Properties of crystals that contain platinum: degree of spin polarisation near the Fermi level and Fermi velocity

This table contains degree of spin polarisation near the Fermi level and Fermi velocity of 16 crystals that contain platinum, computed at the PBE level with CP2K 2026.2. The crystal structures had been relaxed beforehand with PBEsol. The mean atomic mass is not a calculated result. It follows directly from the chemical formula.

```
crystal      structure  degree of spin polarisation (%)  mean atomic mass (u)  mean Fermi velocity (×10⁵ m/s)
CoCuPt            P3m1                               63                   106                           3.808
VPtSi     half-Heusler                               99                    91                           1.655
MnPtSb    half-Heusler                               70                   124                           7.660
Co2PtRh           P2/m                               60                   104                           2.684
Fe2PdPt         I4/mmm                               44                   103                           4.521
FePt              R-3m                               51                   125                           4.621
Fe2NiPt           Cmmm                               45                    91                           4.517
Fe3Pt             R-3m                               56                    91                           3.486
MnAgPtPb         F-43m                               22                   141                           6.322
FePt              C2/m                               49                   125                           3.740
Co2PtIr           C2/m                               35                   126                           3.240
Fe2PtRu         P4/mmm                               23                   102                           2.191
MnFeNiPt          P4mm                               44                    91                           4.014
MnPtSn    half-Heusler                               23                   123                           5.398
CoPt         NiAs type                               65                   127                           3.751
FePt3             Cmmm                               33                   160                           3.844
```

At the top of the range in degree of spin polarisation near the Fermi level stands VPtSi with 99 %. At the bottom stands MnAgPtPb with 22 %. No clear relation between the mean atomic mass and the degree of spin polarisation near the Fermi level is seen in this table. A similar mean atomic mass, 124 u for MnPtSb and 123 u for MnPtSn, is accompanied by a clearly different degree of spin polarisation near the Fermi level: 70 % and 23 % respectively.